## Density and lattice parameter a of crystals of space group Ima2 that contain phosphorus

For 6 crystals of space group Ima2 that contain phosphorus, we compute the density and lattice parameter a with PET-OMat-S, using UPET 0.3.1, and collect the results in the table below. The formula of each crystal fixes its mean atomic mass, so this column is not a result of the calculations.

```
crystal,density (g/cm³),mean atomic mass (u),a (Å)
K2NaAlAsP,2.4,39.0,6.421
AlInP2,3.6,50.9,8.100
MgSnP2,3.9,51.2,5.380
AlGa2InAsP3,4.1,56.1,8.026
InBAsP,5.0,57.9,7.346
GaSbP2,4.6,63.4,7.722
```

The density ranges from 2.4 g/cm³ for K2NaAlAsP up to 5.0 g/cm³ for InBAsP. The mean atomic mass and the density mostly rise together: a higher mean atomic mass usually comes with a higher density.

The trend breaks for GaSbP2 and InBAsP. Although the mean atomic mass of GaSbP2 is higher (63.4 u, compared with 57.9 u for InBAsP), the density of GaSbP2 is lower (4.6 g/cm³, compared with 5.0 g/cm³). Although its atoms are heavier, GaSbP2 is less dense than InBAsP because each atom occupies more space (23.0 Å³ compared with 19.4 Å³). Density equals mean atomic mass over volume per atom, so this difference decides the result. Averaged over the 3 crystals that contain aluminium, the density is 3.4 g/cm³. For the remaining crystals, the mean is 4.5 g/cm³.